Calculated maximum atomic spin moment, formation energy and volume per atom of crystals that contain manganese

For 11 crystals that contain manganese, the maximum atomic spin moment, formation energy and volume per atom were calculated with PBE, using VASP 6.6.1. The table collects the results. The mean atomic mass in the table follows from the formula alone and needs no calculation. Volumes from PBE tend to be slightly too large, which makes the densities slightly too low.

| crystal | max. spin moment of an atom (μB) | formation energy (eV/atom) | mean atomic mass (u) | volume per atom (Å³) |
|---|---|---|---|---|
| MnCdAsCl (R3m) | 4.1 | -0.235 | 69 | 27.7 |
| MnAl2Tl3 (P321) | 3.9 | 0.407 | 120 | 23.1 |
| MgMnNi2Cu2 (Cmc2_1) | 3.8 | -0.052 | 54 | 13.2 |
| Mn3Co3Pt2 (P-4m2) | 3.3 | -0.057 | 91 | 13.0 |
| NaMnSb4 (Pnma) | 3.1 | -0.036 | 94 | 28.1 |
| Mn7CrAs4P2 (Cm) | 2.6 | -0.295 | 57 | 13.5 |
| MnRu3Sn6 (P-4c2) | 2.3 | -0.040 | 107 | 19.5 |
| Mn5NiP4 (Cmc2_1) | 2.3 | -0.509 | 46 | 11.8 |
| V3Mn3Si2Ge (Ima2) | 1.8 | -0.373 | 50 | 12.7 |
| VMn3Al2 (R-3c) | 1.7 | -0.050 | 45 | 12.8 |
| Mn2CuSi4 (Cmcm) | 0.9 | -0.138 | 41 | 12.0 |

- Of all entries, NaMnSb4 shows the largest volume per atom and Mn5NiP4 the smallest volume per atom.
- As a rule, though not without exceptions, a larger volume per atom goes with a higher mean atomic mass in this table.
- Compare MnCdAsCl with MnRu3Sn6: a larger volume per atom for MnCdAsCl (27.7 Å³ against 19.5 Å³) comes with a lower mean atomic mass (69 u against 107 u).
- Mn3Co3Pt2 and VMn3Al2 have nearly the same volume per atom, 13.0 Å³ and 12.8 Å³, but clearly different mean atomic masses: 91 u and 45 u.